Shear modulus and bulk modulus across crystals that contain zirconium

The shear modulus and bulk modulus shown below for 12 crystals that contain zirconium were calculated with PBEsol, with every run done in GPAW.

| crystal | shear modulus (GPa) | bulk modulus (GPa) |
|---|---|---|
| Cs2ZrI6 (Fm-3m) | 6.0 | 11.3 |
| Zr2CdHgS6 (R32) | 25.7 | 88.1 |
| ZrHfS4 (I-4m2) | 27.5 | 57.8 |
| ZrV (CsCl type) | 29.7 | 104.7 |
| ZrCd3 (Cu3Au type) | 36.2 | 88.5 |
| ScZrTaV (Pmm2) | 39.3 | 117.3 |
| ZrTiSi2N4O2 (P1) | 48.9 | 111.7 |
| ZrSn3C4 (P-43m) | 61.9 | 137.3 |
| ZrPtGe (half-Heusler) | 65.2 | 159.0 |
| ZrGeO4 (Cmmm) | 109.6 | 222.9 |
| ZrC (rock salt) | 172.7 | 238.3 |
| ZrMoN2 (P-6m2) | 179.2 | 297.3 |

ZrMoN2 has the highest bulk modulus in the set, at 297.3 GPa, while the lowest bulk modulus belongs to Cs2ZrI6, at 11.3 GPa. In this set, a higher bulk modulus generally comes with a higher shear modulus, although the relation is not strict. The rule does not hold for every pair. Although Zr2CdHgS6 has the higher bulk modulus (88.1 GPa, compared with 57.8 GPa for ZrHfS4), its shear modulus of 25.7 GPa is lower than the 27.5 GPa of ZrHfS4.